**Minimum direct gaps of crystals that contain aluminium**

I ran PBE0@PBE calculations in GPAW 26.7.0 for 10 crystals that contain aluminium, and the table collects the resulting minimum direct gaps. All structures used here come from an earlier relaxation with PBE. The mean atomic mass column comes from the chemical formula alone, not from the calculations.

| crystal | structure | minimum direct gap (eV) | mean atomic mass (u) |
|---|---|---|---|
| AlNO4 | I-4 | 9.133 | 17.50 |
| Al2O3 | R-3 | 8.104 | 20.39 |
| CaYAlO4 | I4mm | 6.744 | 31.42 |
| LiZr2AlO6 | Pmm2 | 5.052 | 31.24 |
| Rb2Al2SO3 | R-3m | 5.031 | 38.12 |
| Ga3AlN4 | Cm | 3.954 | 36.52 |
| Al5GaP6 | P31m | 3.603 | 32.54 |
| InAlN2 | Pna2_1 | 3.223 | 42.45 |
| GaAlP2 | Pmc2_1 | 3.013 | 39.66 |
| LaTa2AlSe8 | C2 | 1.905 | 96.63 |

In most cases, a crystal whose mean atomic mass is higher has a minimum direct gap that is smaller. Rb2Al2SO3 goes against this. Its mean atomic mass is higher than that of Al5GaP6 (38.12 u against 32.54 u), yet its minimum direct gap is larger (5.031 eV against 3.603 eV). Of all the entries, AlNO4 comes out with the largest minimum direct gap (9.133 eV) and LaTa2AlSe8 with the smallest (1.905 eV). The mean minimum direct gap is 6.813 eV for the 5 crystals that contain oxygen and 3.140 eV for all the others.